Here we have 14 films with (001) faces, and for each of them the density of states near the Fermi level and maximum atomic spin moment as calculated with r2SCAN. The calculations were run in the unnamed plane-wave code. The structures used here were not relaxed with the same method. They had been relaxed earlier with PBEsol.

```
crystal       crystal structure                     film  DOS within 0.2 eV of the Fermi level (states/eV per atom)  max. spin moment of an atom (μB)
Sr2VO4(001)              I4/mmm                   18.8 Å                                                      0.317                             0.798
CoRuSi2(001)               P2_1                   13.7 Å                                                      0.324                             0.939
NbVSe4(001)              P2_1/c                   11.5 Å                                                      0.418                             1.532
CoCu(001)                  P2/m                    6.1 Å                                                      0.555                             1.935
TiCr2S4(001)               C2/m                   15.8 Å                                                      0.569                             2.705
MnSi(001)                 P2_13                    8.9 Å                                                      0.574                             3.048
Co(001)                     fcc                   19.1 Å                                                      0.671                             2.004
Fe2Si(001)               I4/mmm                   13.2 Å                                                      0.725                             2.559
AlCo(001)                  C2/m                    3.9 Å                                                      0.755                             1.418
Fe(001)                       –  14 Å, Fe at the surface                                                      0.781                             2.947
CoRh(001)                  C2/m                   15.8 Å                                                      0.948                             2.201
NiPd(001)                  C2/m                   17.3 Å                                                      0.969                             1.019
Ni2Pt(001)                 Immm                    3.9 Å                                                      1.028                             0.955
CoRh2Ru(001)                  –   8 Å, Ru at the surface                                                      1.324                             2.108
```

The density of states near the Fermi level spans from 0.317 states/eV per atom for Sr2VO4(001) up to 1.324 states/eV per atom for CoRh2Ru(001). We see no systematic link between the density of states near the Fermi level and the maximum atomic spin moment among these crystals.